## Minimum direct gap and ionisation energy of films with (11-20) faces

The table lists the minimum direct gap and ionisation energy of 16 films with (11-20) faces, calculated with HSE06 in VASP. All structures were relaxed with LDA before these calculations.

```
crystal            crystal structure             film  minimum direct gap (eV)  ionisation energy (eV)
Sr2CaF6(11-20)                 P-3m1            7.9 Å                     7.21                    8.13
K2BrCl(11-20)                   R-3m            8.8 Å                     5.30                    6.54
Al3GaAsP3(11-20)                 R3m            9.7 Å                     1.92                    5.96
Al2PN(11-20)                    P3m1            5.2 Å                     2.53                    5.86
AlB3As2P2(11-20)                 R3m            8.5 Å                     1.63                    5.55
Ga3SbP2(11-20)                  P3m1            6.0 Å                     0.84                    5.50
HgZnTe2(11-20)                   R3m            8.8 Å                     1.90                    5.48
Al3BAs4(11-20)                   R3m            9.6 Å                     1.35                    5.40
Si(11-20)                   P6_3/mmc  7.6 Å, H-capped                     2.61                    5.34
Al2SbAs(11-20)                   R3m           14.6 Å                     1.62                    5.33
Ge2SnTe2Se(11-20)               P3m1            8.3 Å                     1.01                    4.86
Sc2InN3(11-20)                  P3m1            5.2 Å                     1.99                    4.62
CaBe2As2(11-20)                P-3m1            7.6 Å                     2.50                    4.43
ScAlN2(11-20)                  P-6m2            5.2 Å                     2.00                    4.18
BaSrCuBrO2(11-20)                R3m            4.1 Å                     2.88                    4.16
Y3C2Br(11-20)                  P-3m1            7.2 Å                     1.02                    2.84
```

Sorting by ionisation energy does not bring the minimum direct gap into any clear order. Values of ionisation energy range from 2.84 eV for Y3C2Br(11-20) to 8.13 eV for Sr2CaF6(11-20).